The table lists the band gap, ionisation energy and surface energy of 11 films with (11-20) faces, calculated with PBE in CP2K.

\begin{tabular}{lrrrrr}
\hline
crystal & crystal structure & film & band gap (eV) & ionisation energy (eV) & surface energy (J/m²) \\
\hline
Rb2PdC2(11-20) & P-3m1 & 5.5 Å & 0.85 & 1.41 & 0.2 \\
Al2CS(11-20) & P3m1 & 5.2 Å & 0.82 & 4.36 & 1.3 \\
SnPbTeS(11-20) & R3m & 4.4 Å & 1.29 & 4.70 & 0.1 \\
Ge2SnTe2Se(11-20) & P3m1 & 6.3 Å & 0.62 & 4.96 & 0.3 \\
In2CS(11-20) & R3m & 7.7 Å & 0.55 & 4.96 & 0.7 \\
AlGaInAs3(11-20) & P3m1 & 8.3 Å & 1.17 & 5.07 & 0.5 \\
InAuTe2(11-20) & R3m & 4.6 Å & 1.48 & 5.31 & 0.1 \\
Zn2TeSe(11-20) & P3m1 & 6.3 Å & 2.06 & 5.65 & 0.2 \\
ZnS(11-20) & P6\_3mc & 7.7 Å & 2.58 & 6.21 & 0.4 \\
LiNbS3(11-20) & R3c & 9.5 Å & 1.16 & 6.44 & 0.2 \\
SrPbF4(11-20) & R-3m & 4.2 Å & 5.22 & 6.76 & 0.3 \\
\hline
\end{tabular}

SrPbF4(11-20) has the highest ionisation energy in the table, 6.76 eV, and Rb2PdC2(11-20) has the lowest ionisation energy, 1.41 eV. Crystals with a larger band gap mostly have a higher ionisation energy as well. Rb2PdC2(11-20) and In2CS(11-20) go against this tendency. Rb2PdC2(11-20) has the larger band gap (0.85 eV against 0.55 eV), yet its ionisation energy is lower: 1.41 eV against 4.96 eV.